Using SIESTA 5.4.2 and the PBEsol method, we computed the mean nearest-neighbour distance, maximum zone-centre phonon frequency without LO shift and minimum optical phonon frequency for 14 crystals of space group P4/mmm that contain tin, and the table gathers them in one place.

```
crystal    mean nearest-neighbour distance (Å)  max. phonon at Γ, no LO shift (cm⁻¹)  min. optical phonon at Γ (cm⁻¹)
NaSnBr2F                                 2.799                                   217                           -86.56
CdSnS2                                   2.792                                   205                            53.86
CaSnSO2                                  2.301                                   689                          -224.95
NaSnIBr2                                 3.128                                   108                           -61.14
CdSnTe2                                  3.084                                   112                            27.76
MgSnTe2                                  3.071                                   140                            44.11
Cu2AuSn                                  2.770                                   193                            68.98
InCu6Sn                                  2.682                                   236                           103.82
SnPbSO2                                  2.332                                   609                          -165.81
AgPd2Sn                                  2.796                                   172                           106.15
Sn2SeS                                   2.950                                   100                           -45.61
Sc2ZnSn                                  2.921                                   231                           110.65
Ba2ZrSnO6                                2.252                                   757                            87.99
SrCaSn2O6                                2.197                                   791                          -131.01
```

Of all the crystals in the table, NaSnIBr2 has the largest mean nearest-neighbour distance, at 3.128 Å, and SrCaSn2O6 has the smallest, at 2.197 Å. As a rule of thumb, the maximum zone-centre phonon frequency without LO shift runs against the mean nearest-neighbour distance here. A crystal whose mean nearest-neighbour distance is larger mostly has a maximum zone-centre phonon frequency without LO shift that is lower. One exception is Sc2ZnSn. Its mean nearest-neighbour distance of 2.921 Å is larger than the 2.770 Å of Cu2AuSn, but its maximum zone-centre phonon frequency without LO shift, at 231 cm⁻¹, is higher than that of Cu2AuSn, at 193 cm⁻¹. CdSnTe2 and Sn2SeS also go against the trend. Although CdSnTe2 has the larger mean nearest-neighbour distance of the two (3.084 Å versus 2.950 Å), the maximum zone-centre phonon frequency without LO shift of CdSnTe2 is higher: 112 cm⁻¹, compared with 100 cm⁻¹ for Sn2SeS.

A negative entry among the phonon frequencies should not be read as a real vibration. It is the usual way of writing an imaginary frequency, which tells us that this arrangement of atoms is not stable.